# Computed minimum direct gaps for crystals that contain gallium

The 12 crystals that contain gallium in the table were treated with r2SCAN+D4 in VASP, and their minimum direct gaps are given as calculated. The column of mean atomic mass is fixed by the composition and does not depend on the calculations.

\begin{tabular}{lrr}
\hline
crystal & mean atomic mass (u) & minimum direct gap (eV) \\
\hline
GaP (R-3m) & 50.3 & 1.618 \\
GaInAs2 (P-4m2) & 83.6 & 0.358 \\
Ga2SbAs (P-4m2) & 84.0 & 0.295 \\
GaAgO2 (R-3m) & 52.4 & 2.343 \\
GaAlSb2 (P-4m2) & 85.1 & 0.905 \\
GaP (wurtzite) & 50.3 & 1.764 \\
GaIn3Te4 (P3m1) & 115.6 & 0.578 \\
GaInAg2Te4 (Fmm2) & 113.8 & 0.201 \\
AlGa2N3 (P3m1) & 34.7 & 2.843 \\
GaBAs2 (P-4m2) & 57.6 & 0.939 \\
GaSb (R-3m) & 95.7 & 0.408 \\
Ga2TeSe (P-3m1) & 86.5 & 0.966 \\
\hline
\end{tabular}

- Crystals with a larger minimum direct gap tend to have a lower mean atomic mass.
- The trend does not hold for GaIn3Te4 relative to Ga2SbAs. The minimum direct gap is larger for GaIn3Te4 (0.578 eV) than for Ga2SbAs (0.295 eV), while the mean atomic mass is higher for GaIn3Te4 (115.6 u) than for Ga2SbAs (84.0 u).
- Ga2TeSe and GaInAs2 also break the trend: the minimum direct gap of Ga2TeSe is larger, at 0.966 eV compared with 0.358 eV, yet its mean atomic mass is higher, at 86.5 u compared with 83.6 u.
- The minimum direct gap ranges from 0.201 eV for GaInAg2Te4 to 2.843 eV for AlGa2N3.